The table lists 9 aluminium-doped crystals with their substitution energy and density of states near the Fermi level. Every value comes from my PBEsol calculations in GPAW.

```
crystal     crystal structure                                                               defect  substitution energy (eV)  DOS within 0.4 eV of the Fermi level (states/eV per atom)
Co2NiRuSi8             P4/mmm                                           Al-doped, cell of 24 atoms                     2.178                                                      0.278
TaSiAs                 P4/nmm                                           Al-doped, cell of 24 atoms                     0.568                                                      0.242
Zr2InC               P6_3/mmc                                           Al-doped, cell of 32 atoms                     0.346                                                      0.335
TaSi3Ge2C2                 Cm                                           Al-doped, cell of 24 atoms                     0.129                                                      0.215
Ga4Ru3                   C2/m  Al-doped, −0.5% biaxial strain in the (100) plane, cell of 35 atoms                    -0.125                                                      0.714
TaGe2                  P6_222                                           Al-doped, cell of 27 atoms                    -0.199                                                      0.317
GaCo3                P6_3/mmc                                           Al-doped, cell of 24 atoms                    -0.417                                                      1.330
NiCuAgSn                F-43m                                           Al-doped, cell of 32 atoms                    -0.426                                                      0.398
Ti2CuS4                spinel                                           Al-doped, cell of 28 atoms                    -0.803                                                      0.541
```

As far as I can see, substitution energy tends to drop as density of states near the Fermi level rises in this set. I'd point out Al-doped Co2NiRuSi8 and Al-doped TaSi3Ge2C2 as a counterexample. Al-doped Co2NiRuSi8 has a density of states near the Fermi level of 0.278 states/eV per atom and Al-doped TaSi3Ge2C2 one of 0.215 states/eV per atom, while their substitution energies are 2.178 eV and 0.129 eV, so the substitution energy of Al-doped Co2NiRuSi8 is higher. I see this again for Al-doped Ga4Ru3 against Al-doped NiCuAgSn. The values of 0.714 states/eV per atom and 0.398 states/eV per atom make Al-doped Ga4Ru3 the one with the higher density of states near the Fermi level, whereas its substitution energy, at -0.125 eV, is higher than the value for Al-doped NiCuAgSn, -0.426 eV. The spread in substitution energy is set by Al-doped Co2NiRuSi8, at 2.178 eV, and Al-doped Ti2CuS4, at -0.803 eV. I averaged the substitution energy separately: 0.958 eV for the 3 crystals that contain silicon, and -0.271 eV for the rest. For the defect energies, atoms are exchanged with the pure elements, and the defects carry no charge.